This table holds calculated values of band gap and net spin moment per atom for 8 crystals that contain chlorine. The calculations used PBEsol and were run in CP2K. No calculation was needed for the mean atomic mass, which follows from the formula.

| crystal | band gap (eV) | mean atomic mass (u) | net moment per atom (μB) |
|---|---|---|---|
| CsMnCl3 (R3m) | 1.90 | 58.8 | 0.333 |
| CsTiCl3 (cubic perovskite) | 0.00 | 57.4 | 0.400 |
| VCl2 (fluorite) | 0.00 | 40.6 | 1.000 |
| RbNiCl3 (P6_3/mmc) | 1.00 | 50.1 | 0.400 |
| BaFe2P2Cl2 (C2/m) | 0.00 | 54.6 | 0.394 |
| MnCdCu2Cl6 (R3) | 1.55 | 50.7 | 0.500 |
| MnInCl3 (R3m) | 1.07 | 55.2 | 1.000 |
| CsCuBrCl2 (Cmcm) | 0.00 | 69.5 | 0.200 |

Across the table, the net spin moment per atom and the band gap vary without a clear connection. Averaged over the 3 crystals that contain manganese, the band gap is 1.51 eV. The remaining crystals average 0.20 eV.